### Transverse speed of sound, longitudinal speed of sound, Young's modulus and formation energy of crystals of two elements

Below are the transverse speed of sound, longitudinal speed of sound, Young's modulus and formation energy for 17 crystals of two elements. All values were calculated with PET-OMat-S using UPET 0.3.1.

| crystal | structure | transverse speed of sound (km/s) | longitudinal speed of sound (km/s) | Young's modulus (GPa) | formation energy (eV/atom) |
|---|---|---|---|---|---|
| Si3Pb2 | C2/m | 2.029 | 3.71 | 63 | 0.34 |
| MoGe3 | Pm-3n | 2.738 | 4.97 | 155 | 0.25 |
| Cu2Pb | I4/mmm | 1.121 | 2.97 | 37 | 0.24 |
| Cu3Mo2 | P4/nmm | 1.541 | 4.67 | 65 | 0.18 |
| InCo | CsCl type | 2.189 | 4.38 | 121 | 0.13 |
| Cu3Ag | Cu3Au type | 2.026 | 4.33 | 104 | 0.08 |
| AgSn3 | I4/mmm | 0.821 | 2.86 | 15 | 0.05 |
| Mn2Fe | P-3m1 | 2.870 | 5.26 | 175 | 0.03 |
| Ta3W | P4/mmm | 1.534 | 3.90 | 114 | -0.03 |
| PdPt3 | Cu3Au type | 1.500 | 3.89 | 118 | -0.04 |
| Ti2W5 | C2/m | 2.266 | 4.67 | 206 | -0.05 |
| InNi3 | I4/mmm | 2.376 | 4.93 | 142 | -0.05 |
| TiAl3 | Cu3Au type | 4.357 | 7.42 | 159 | -0.38 |
| MoP | NiAs type | 4.233 | 7.13 | 319 | -0.59 |
| Hf6C5 | C2/m | 3.478 | 5.70 | 363 | -0.98 |
| Li2S | antifluorite | 4.452 | 7.14 | 77 | -1.36 |
| YS2 | C2/m | 2.802 | 5.41 | 76 | -1.75 |

A higher longitudinal speed of sound mostly goes with a lower formation energy in this table. Compare MoGe3 with PdPt3. The longitudinal speed of sound of MoGe3 is higher (4.97 km/s against 3.89 km/s), while its formation energy is higher (0.25 eV/atom against -0.04 eV/atom). The formation energy ranges from -1.75 eV/atom for YS2 to 0.34 eV/atom for Si3Pb2.